# Crystals of space group Pnma: shear modulus, maximum zone-centre phonon frequency without LO shift and linear thermal expansion coefficient at 300 K

Each row of the table is one of 8 crystals of space group Pnma. The columns give the shear modulus, maximum zone-centre phonon frequency without LO shift and linear thermal expansion coefficient at 300 K. All entries were obtained with PET-OMAD-S in UPET 0.3.1.

```
crystal  shear modulus (GPa)  max. phonon at Γ, no LO shift (cm⁻¹)  linear thermal expansion at 300 K (×10⁻⁶/K)
CaF2                    31.7                                   412                                           20
LaSi                    31.8                                   313                                           13
TaPtSi                  69.4                                   409                                            9
TiPtSi                  89.6                                   436                                            9
HfNiSi                  99.9                                   398                                            9
ZrNiSi                  94.7                                   401                                            9
TiSi                    96.7                                   457                                            8
HfWSi                  118.2                                   413                                            7
```

Sorted by shear modulus, the table starts with CaF2 at 31.7 GPa. It ends with HfWSi at 118.2 GPa. The shear modulus and the linear thermal expansion coefficient at 300 K tend to move in opposite directions. This holds for most entries. Compare HfNiSi with TiSi. HfNiSi has the higher shear modulus of the two, 99.9 GPa against 96.7 GPa. Its linear thermal expansion coefficient at 300 K is still larger, 9 ×10⁻⁶/K against 8 ×10⁻⁶/K. This pair is an exception. CaF2 and LaSi are close in shear modulus, with 31.7 GPa and 31.8 GPa. They are far apart in linear thermal expansion coefficient at 300 K, with 20 ×10⁻⁶/K and 13 ×10⁻⁶/K.